In the table that follows, 19 crystals that contain germanium are listed together with their band gaps, as calculated with r2SCAN+D3(BJ) in VASP 6.6.1. Relaxation of the crystal structures had been carried out with PBEsol before the present calculations were made. The mean atomic mass given in the table is not a result of the calculations but follows directly from the formula.

\begin{tabular}{lrrr}
\hline
crystal & structure & band gap (eV) & mean atomic mass (u) \\
\hline
GeSn4C & Imm2 & 0.000 & 93 \\
CsGeBr3 & R3m & 0.685 & 89 \\
GeSe2 & I-42d & 1.715 & 77 \\
CaCdGe & P-62m & 0.000 & 75 \\
SiGeSb2O & Cc & 0.000 & 72 \\
ZnGeAs2 & I-42d & 0.635 & 72 \\
GeSeS & I2\_12\_12\_1 & 2.001 & 61 \\
Ba2GeSnO6 & P4/mmm & 0.683 & 56 \\
Ge2SeS3 & C2 & 2.381 & 53 \\
ZnGe2SnN4 & Cm & 0.429 & 48 \\
In2Ge2O7 & C2/m & 2.674 & 44 \\
SiGe5N8 & I-4 & 2.834 & 36 \\
GeO2 & P3\_121 & 4.101 & 35 \\
GeO2 & P6\_222 & 3.867 & 35 \\
Mg2GeSnO6 & R3 & 3.899 & 34 \\
SiGeSnCO8 & Imm2 & 2.671 & 30 \\
Si2GeO6 & C2 & 5.463 & 25 \\
Si3GeO8 & P321 & 4.606 & 24 \\
Li4GeO4 & Cmcm & 4.965 & 18 \\
\hline
\end{tabular}

- The band gap tends to be smaller where the mean atomic mass is higher.
- Comparison of GeSe2 with ZnGe2SnN4 shows a departure from this pattern. The mean atomic mass of GeSe2 is higher (77 u compared with 48 u), whereas its band gap is larger (1.715 eV compared with 0.429 eV).
- CsGeBr3 and SiGeSb2O constitute a further case in which the tendency is not obeyed. Despite the higher mean atomic mass of CsGeBr3 (89 u, as against 72 u), the band gap calculated for CsGeBr3, 0.685 eV, is larger than the 0.000 eV of SiGeSb2O.